Films that contain lead: band gap and electron affinity

For 13 films that contain lead we calculated the band gap and electron affinity with LDA, running SIESTA 5.4.2, and the results are summarised below.

```
crystal          crystal structure                     film  band gap (eV)  electron affinity (eV)
MgPbTeSe(11-20)                R3m                    4.3 Å            2.0                   3.247
CaPbTeSe(11-20)                  –   9 Å, Se at the surface            1.5                   3.232
CaPbTeS(11-20)                   –    9 Å, S at the surface            1.4                   3.217
CaPbTe2(11-20)                   –   9 Å, Te at the surface            1.4                   3.393
SnPbTeSe(100)               P4/nmm                    4.4 Å            1.1                   3.708
Pb2SeS(100)                 P4/nmm                    8.6 Å            0.9                   3.746
Pb2TeSe(11-20)                R-3m                    8.9 Å            0.9                   4.025
PbS(001)                 rock salt                    8.8 Å            0.9                   3.668
SrPbTe2(110)                     –   9 Å, Pb at the surface            0.8                   4.488
PbTe(010)                        –   8 Å, Te at the surface            0.5                   4.360
Pb2TeS(010)                      –    8 Å, S at the surface            0.5                   4.493
Ge2PbTe3(11-20)                  –  13 Å, Pb at the surface            0.5                   3.916
SnPb2TeSe2(110)             I4/mmm                    9.2 Å            0.3                   3.990
```

At the top end, Pb2TeS(010) reaches an electron affinity of 4.493 eV, and at the bottom end CaPbTeS(11-20) has 3.217 eV. The band gap generally runs against the electron affinity: where one is larger, the other is usually smaller. One exception is SrPbTe2(110), whose electron affinity of 4.488 eV is larger than the 3.990 eV of SnPb2TeSe2(110), whilst its band gap, 0.8 eV, is larger than 0.3 eV.